Crystals of space group P-3m1 that contain tellurium: lattice parameter a, formation energy and density

Below you will find 8 crystals of space group P-3m1 that contain tellurium, together with their lattice parameter a, formation energy and density. These numbers were calculated using VASP and rev-vdW-DF2. Bear in mind that the mean atomic mass needs no calculation of this kind, since it comes straight from the formula.

| crystal | a (Å) | formation energy (eV/atom) | density (g/cm³) | mean atomic mass (u) |
|---|---|---|---|---|
| Mo2TeS3 | 3.2553 | -0.786 | 5.875 | 69 |
| AlSb2PTe5 | 4.2176 | -0.040 | 6.026 | 104 |
| Ga2Ge2Te5 | 4.1217 | -0.134 | 6.268 | 103 |
| Ga2Sn2Te5 | 4.2163 | -0.213 | 6.376 | 113 |
| GeBi2Sb2Te7 | 4.3457 | -0.164 | 6.929 | 136 |
| VMoTe3Se | 3.4913 | -0.359 | 7.038 | 101 |
| Pb2Bi2Te5 | 4.4874 | -0.244 | 7.694 | 163 |
| PdReTe4 | 3.9450 | 0.039 | 8.800 | 134 |

- The lattice parameter a ranges from 3.2553 Å for Mo2TeS3 up to 4.4874 Å for Pb2Bi2Te5.
- In most cases, a crystal whose mean atomic mass is higher also has a larger lattice parameter a.
- Compare PdReTe4 with AlSb2PTe5. Although PdReTe4 has the higher mean atomic mass of the two (134 u and 104 u), its lattice parameter a of 3.9450 Å is smaller than the 4.2176 Å of AlSb2PTe5.